Crystals that contain sulfur compared by minimum direct gaps

Collected here are 9 crystals that contain sulfur together with their minimum direct gaps, as calculated in VASP 6.6.1 with evGW@r2SCAN. The calculations use crystal structures that had already been relaxed with another method, r2SCAN. The mean atomic mass in the table is not a result of the calculations but follows directly from the formula.

| crystal | structure | minimum direct gap (eV) | mean atomic mass (u) |
|---|---|---|---|
| CdHgSeS | Pmm2 | 0.640 | 106 |
| PtSnS4 | P-4m2 | 2.613 | 74 |
| AlAuS2 | P6_3/mmc | 3.064 | 72 |
| Ag3AsS4 | I-42m | 1.676 | 66 |
| LaNbS4 | I4_1/a | 2.886 | 60 |
| ZnS | P6_3mc | 3.949 | 49 |
| AlCuS2 | P6_3/mmc | 2.825 | 39 |
| MgZnS2 | R3m | 4.527 | 38 |
| LiAlS2 | P6_3/mmc | 4.300 | 25 |

Among these crystals, CdHgSeS has the smallest minimum direct gap, 0.640 eV, and MgZnS2 the largest, 4.527 eV. The minimum direct gap and the mean atomic mass largely run against each other: a larger minimum direct gap usually comes with a lower mean atomic mass. AlAuS2 and AlCuS2 provide a counterexample. The minimum direct gap of AlAuS2 is larger (3.064 eV against 2.825 eV), but the mean atomic mass of AlAuS2 is higher (72 u against 39 u).